This table lists the defect formation energy and maximum shift of a host atom of 6 point defects in crystals that contain caesium, calculated with PBEsol in GPAW.

```
crystal      crystal structure                                                      defect  defect formation energy (eV)  max. shift of a host atom (Å)
Cs2GeCl6                 Fm-3m                           Cs interstitial, cell of 37 atoms                         -0.18                            0.2
Cs2SiAs2                  Ibam                           Li interstitial, cell of 31 atoms                          0.79                            0.5
CsCl                 rock salt                           Cl interstitial, cell of 33 atoms                          5.34                            0.2
Cs3Rb2I3Br2             I4/mmm  Br-on-I antisite (next to 2 Cs and 4 Rb), cell of 30 atoms                         -0.36                            0.2
Cs6BrCl5                  Cmmm                  Cl vacancy (site 2 of 3), cell of 23 atoms                          4.46                            0.0
CsRbGe2Br6                  Pm                           Ge interstitial, cell of 31 atoms                          1.33                            1.4
```

The defect formation energy ranges from -0.36 eV for the Br-on-I antisite in Cs3Rb2I3Br2 to 5.34 eV for the Cl interstitial in CsCl. The values of the maximum shift of a host atom and of the defect formation energy appear unrelated across these crystals. The mean defect formation energy is 3.21 eV for the 3 crystals that contain chlorine and 0.59 eV for the rest of the table.